This table collects calculated maximum shift of a host atom and outward shift of the neighbours for 16 tungsten vacancies. The method throughout is SevenNet-0, and the program is SevenNet.

<table>
<tr><th>crystal</th><th>crystal structure</th><th>defect</th><th>max. shift of a host atom (Å)</th><th>mean outward shift of neighbours (Å)</th></tr>
<tr><td>WO3</td><td>P-1</td><td>W vacancy (site 3 of 4), cell of 31 atoms</td><td>1.92</td><td>-0.33</td></tr>
<tr><td>Li2NiW2O8</td><td>P-1</td><td>W vacancy, cell of 25 atoms</td><td>0.62</td><td>0.32</td></tr>
<tr><td>TaWN2</td><td>P-6m2</td><td>W vacancy, −1.2% biaxial strain in the (0001) plane, cell of 35 atoms</td><td>0.39</td><td>0.02</td></tr>
<tr><td>NbWSi2C4</td><td>P3m1</td><td>W vacancy, cell of 31 atoms</td><td>0.25</td><td>0.10</td></tr>
<tr><td>NbWC2</td><td>P-6m2</td><td>W vacancy, cell of 31 atoms</td><td>0.21</td><td>0.01</td></tr>
<tr><td>W4Si5Ge3</td><td>Pm</td><td>W vacancy (site 4 of 4), cell of 23 atoms</td><td>0.20</td><td>-0.04</td></tr>
<tr><td>WB</td><td>I4_1/amd</td><td>W vacancy, cell of 31 atoms</td><td>0.17</td><td>-0.04</td></tr>
<tr><td>WN</td><td>WC type</td><td>W vacancy, cell of 35 atoms</td><td>0.14</td><td>0.08</td></tr>
<tr><td>W5Mo2C7</td><td>Cm</td><td>W vacancy (site 4 of 5), cell of 41 atoms</td><td>0.14</td><td>0.05</td></tr>
<tr><td>WMo3N4</td><td>P-3m1</td><td>W vacancy, cell of 31 atoms</td><td>0.12</td><td>-0.01</td></tr>
<tr><td>WB2</td><td>P6_3/mmc</td><td>W vacancy, cell of 47 atoms</td><td>0.12</td><td>-0.05</td></tr>
<tr><td>WS2</td><td>–</td><td>W vacancy, sheet, cell of 35 atoms</td><td>0.09</td><td>0.03</td></tr>
<tr><td>WMoS4</td><td>–</td><td>W vacancy, sheet, cell of 35 atoms</td><td>0.08</td><td>0.02</td></tr>
<tr><td>WSe2</td><td>–</td><td>W vacancy, sheet, cell of 35 atoms</td><td>0.06</td><td>-0.03</td></tr>
<tr><td>ZrHfW4</td><td>F-43m</td><td>W vacancy, cell of 23 atoms</td><td>0.06</td><td>-0.05</td></tr>
<tr><td>WSi2</td><td>I4/mmm</td><td>W vacancy, cell of 26 atoms</td><td>0.06</td><td>-0.04</td></tr>
</table>

For these crystals the outward shift of the neighbours and the maximum shift of a host atom appear unrelated, at least in any way that is clear from the table.